## Computed distance to the site's neighbours, change in volume per atom and density of states near the Fermi level for point defects in crystals that contain molybdenum

This table covers 8 point defects in crystals that contain molybdenum. The distance to the site's neighbours, change in volume per atom and density of states near the Fermi level shown for each were computed with PBEsol, and the runs were done in VASP.

```
crystal     crystal structure                                                                 defect  mean distance to neighbours (Å)  change in volume (%)  DOS within 0.4 eV of the Fermi level (states/eV per atom)
Al5Mo                  P6_322                                             Cd-doped, cell of 36 atoms                             2.83                 1.168                                                      0.250
Nb2WMoO8                 Pmmm                                                               6.25% As                             2.30                 5.731                                                      0.445
MoN                  P6_3/mmc                                                               6.25% Cl                             2.32                 2.943                                                      0.469
Ta3WMo3                   R3m  Nb-doped, −2.25% biaxial strain in the (0001) plane, cell of 28 atoms                             2.93                -0.015                                                      0.494
TiAl4Ag2Mo             P4/mmm                                              W-doped, cell of 32 atoms                             2.67                 0.214                                                      0.653
NbCo6Mo                 P-6m2                                             Pt-doped, cell of 24 atoms                             2.57                 2.274                                                      0.927
TiTaMo2               Heusler                                             Mg-doped, cell of 32 atoms                             2.77                 0.349                                                      1.040
NiMoSi           half-Heusler                                                               12.5% Ga                             2.46                 0.513                                                      1.100
```

Of all the crystals listed, Nb2WMoO8 with 6.25% As has the largest change in volume per atom (5.731 %) and Nb-doped Ta3WMo3 the smallest (-0.015 %). As a rule, the distance to the site's neighbours is smaller where the change in volume per atom is larger, with some exceptions. One exception is Cd-doped Al5Mo, with a change in volume per atom of 1.168 % and a distance to the site's neighbours of 2.83 Å, compared with W-doped TiAl4Ag2Mo, with a change in volume per atom of 0.214 % and a distance to the site's neighbours of 2.67 Å. Its change in volume per atom is larger, but its distance to the site's neighbours is larger.